Computed band gap, effective electron mass, maximum zone-centre phonon frequency without LO shift and elastic constant C11 for crystals of space group R3m that contain nitrogen

The following table gives calculated band gap, effective electron mass, maximum zone-centre phonon frequency without LO shift and elastic constant C11 for 10 crystals of space group R3m that contain nitrogen. The calculations used GFN1-xTB and were carried out in tblite.

```
crystal    band gap (eV)  electron mass (mₑ)  max. phonon at Γ, no LO shift (cm⁻¹)  C11 (GPa)
GaB4P2N3            0.79               0.481                                1032.9        314
AlB4As4N            1.07               0.358                                 828.0        315
Si4GePbN8           1.82               0.520                                 711.2        397
ZrSi4GeN8           1.58               1.367                                 743.4        398
B5P3N2              0.80               0.559                                 989.3        403
HfSi4GeN8           1.84               1.317                                 736.5        404
B2PN                1.30               0.701                                 953.3        412
Si4GeSnN8           2.85               0.478                                 747.0        424
AlB4N5              1.05               2.516                                1129.0        613
GaB4N5              0.76               2.862                                1137.2        617
```

In most rows, a larger band gap is paired with a lower maximum zone-centre phonon frequency without LO shift. Treat this as a tendency, not a rule. Si4GeSnN8 and Si4GePbN8 go against this tendency. The band gap of Si4GeSnN8 (2.85 eV) is larger than that of Si4GePbN8 (1.82 eV), yet its maximum zone-centre phonon frequency without LO shift (747.0 cm⁻¹) is higher than the maximum zone-centre phonon frequency without LO shift of Si4GePbN8 (711.2 cm⁻¹). Of the crystals listed, GaB4N5 has the highest maximum zone-centre phonon frequency without LO shift (1137.2 cm⁻¹) and Si4GePbN8 has the lowest maximum zone-centre phonon frequency without LO shift (711.2 cm⁻¹). Although the band gap of AlB4As4N (1.07 eV) almost matches that of AlB4N5 (1.05 eV), the maximum zone-centre phonon frequency without LO shift does not: 828.0 cm⁻¹ against 1129.0 cm⁻¹. The mean maximum zone-centre phonon frequency without LO shift is 734.5 cm⁻¹ among the 4 crystals that contain germanium and 1011.6 cm⁻¹ among those that do not.